**Change in volume per atom and gap between filled and empty levels of tin-doped crystals that contain oxygen**

We calculated the change in volume per atom and gap between filled and empty levels of 8 tin-doped crystals that contain oxygen. The method was LDA, and the program was VASP.

| crystal | crystal structure | defect | change in volume (%) | gap between filled and empty levels (eV) |
|---|---|---|---|---|
| In2O3 | R-3c | Sn-doped, cell of 40 atoms | 0.61 | 0.000 |
| NbBO4 | I4_1/amd | Sn-doped, cell of 36 atoms | 1.24 | 0.000 |
| LaScAlBiO6 | R3 | Sn-doped, cell of 40 atoms | 2.17 | 0.000 |
| SiGeO4 | I4_1md | Sn-doped, cell of 36 atoms | 2.71 | 3.128 |
| LiAsO3 | R-3 | Sn-doped, cell of 40 atoms | 2.75 | 0.000 |
| Mg2ZnO3 | P-3m1 | Sn-doped, +1.2% biaxial strain in the (0001) plane, cell of 24 atoms | 3.70 | 0.809 |
| ScAlO3 | R3c | Sn-doped, cell of 40 atoms | 3.88 | 0.063 |
| SiO2 | rutile | Sn-doped, cell of 24 atoms | 6.73 | 4.473 |

The change in volume per atom is almost equal for Sn-doped SiGeO4 (2.71 %) and Sn-doped LiAsO3 (2.75 %). The gap between filled and empty levels is not: 3.128 eV for Sn-doped SiGeO4, 0.000 eV for Sn-doped LiAsO3. In most cases, a crystal with a larger change in volume per atom also has a larger gap between filled and empty levels. This is a tendency, not a law. Among the departures from this tendency is Sn-doped ScAlO3. Its change in volume per atom of 3.88 % exceeds the 2.71 % of Sn-doped SiGeO4, whereas its gap between filled and empty levels (0.063 eV) is smaller than the 3.128 eV found for Sn-doped SiGeO4.